# Table of minimum optical phonon frequency, maximum zone-centre phonon frequency without LO shift and volume per atom for crystals of space group I4/m that contain oxygen

The minimum optical phonon frequency, maximum zone-centre phonon frequency without LO shift and volume per atom of 6 crystals of space group I4/m that contain oxygen were calculated with SevenNet-0, using SevenNet 0.13.0, and are collected in the table.

| crystal | min. optical phonon at Γ (cm⁻¹) | max. phonon at Γ, no LO shift (cm⁻¹) | volume per atom (Å³) |
|---|---|---|---|
| Sr2ZrHfO6 | -82.9 | 785.44 | 14.152 |
| ZrRuPb2O6 | -87.5 | 690.27 | 13.550 |
| Ca2ZrHfO6 | -171.8 | 807.18 | 13.393 |
| RuSnPb2O6 | -109.2 | 687.70 | 13.363 |
| Lu2AlBiO6 | -299.1 | 782.31 | 12.879 |
| Mg2ZrHfO6 | -280.7 | 895.13 | 12.713 |

On the whole, the volume per atom is larger where the minimum optical phonon frequency is higher. The tendency does not hold for RuSnPb2O6 and Ca2ZrHfO6. Although RuSnPb2O6 has the higher minimum optical phonon frequency of the two (-109.2 cm⁻¹, -171.8 cm⁻¹), its volume per atom of 13.363 Å³ is smaller than the 13.393 Å³ of Ca2ZrHfO6. The volume per atom ranges from 12.713 Å³ for Mg2ZrHfO6 to 14.152 Å³ for Sr2ZrHfO6. Along Mg2ZrHfO6 12.713 Å³, Ca2ZrHfO6 13.393 Å³, Sr2ZrHfO6 14.152 Å³, where one element moves down its group, the volume per atom rises throughout. Negative values in the phonon table are to be read as imaginary frequencies. Their presence shows that the structure, as given, is unstable.